Change in volume per atom, substitution energy and distance to the site's neighbours of point defects in crystals that contain magnesium

For 11 point defects in crystals that contain magnesium, the change in volume per atom, substitution energy and distance to the site's neighbours given here were calculated with SevenNet-l3i5, using SevenNet 0.13.0.

\begin{tabular}{lrrrrr}
\hline
crystal & crystal structure & defect & change in volume (\%) & substitution energy (eV) & mean distance to neighbours (Å) \\
\hline
MgZn5O6 & P3m1 & Cl-doped, cell of 36 atoms & 3.360 & 1.615 & 2.4186 \\
MgVAs2 & P6\_3/mmc & Au-doped, cell of 32 atoms & 3.290 & 0.032 & 2.6887 \\
MgZn7O8 & P3m1 & P-doped, cell of 48 atoms & 2.167 & 4.031 & 2.2597 \\
Mg2Zn2Hg3Te7 & Cm & In-doped, cell of 28 atoms & 1.907 & 0.305 & 2.8834 \\
MgZn2Cd2S5 & R3m & P-doped, cell of 40 atoms & 0.794 & 2.400 & 2.4198 \\
Mg3ZnO4 & Pmm2 & N-doped, cell of 32 atoms & 0.421 & 4.951 & 2.0821 \\
MgAlGaO4 & Imma & Zn-doped, cell of 28 atoms & 0.014 & 2.430 & 1.9889 \\
Mg2SeS & P3m1 & Cl-doped, cell of 32 atoms & -0.241 & -0.351 & 2.6368 \\
BaMg2Tl & Heusler & Hg-doped, cell of 32 atoms & -0.926 & -0.118 & 3.2730 \\
MgCd5Te3Se3 & P3m1 & P-doped, cell of 36 atoms & -1.649 & 0.983 & 2.5197 \\
Mg2Zn2Se3S & P3m1 & N-doped, cell of 32 atoms & -2.296 & 2.704 & 2.0384 \\
\hline
\end{tabular}

The substitution energy and the distance to the site's neighbours tend to move in opposite directions: where the substitution energy is higher, the distance to the site's neighbours is mostly smaller. The tendency does not hold for P-doped MgZn7O8 and Zn-doped MgAlGaO4. With a substitution energy of 4.031 eV, P-doped MgZn7O8 exceeds Zn-doped MgAlGaO4 (2.430 eV) in this respect, but its distance to the site's neighbours of 2.2597 Å is larger than that of Zn-doped MgAlGaO4, which is 1.9889 Å.